### Films with (010) faces that contain platinum: mean nearest-neighbour distance and work function

Each row of the table is one of 7 films with (010) faces that contain platinum, and the columns give the mean nearest-neighbour distance and work function. All values come from calculations with PBE, run in VASP.

```
crystal,crystal structure,film,mean nearest-neighbour distance (Å),work function (eV)
PdPtSn2(010),–,"8 Å, Pt at the surface",2.67,4.4
PtGe2(010),–,"12 Å, Ge at the surface",2.51,4.6
HfPtSi2(010),Pmc2_1,13.6 Å,2.54,3.4
NiCu2Pt(010),C2/m,6.7 Å,2.50,4.6
Pt3Te2Se4(010),C2/m,3.9 Å,2.48,5.2
Ni2PtIrSi4(010),–,"12 Å, Ir at the surface",2.32,4.8
PdPtSi2(010),Pmc2_1,12.1 Å,2.42,4.8
```

- The mean nearest-neighbour distance ranges from 2.32 Å for Ni2PtIrSi4(010) to 2.67 Å for PdPtSn2(010).
- The work function and the mean nearest-neighbour distance tend to run in opposite directions here: a larger work function usually comes with a smaller mean nearest-neighbour distance.
- Not every pair follows the trend. Pt3Te2Se4(010), whose work function is larger than that of Ni2PtIrSi4(010) (5.2 eV versus 4.8 eV), has a mean nearest-neighbour distance of 2.48 Å, which is larger than the 2.32 Å found for Ni2PtIrSi4(010).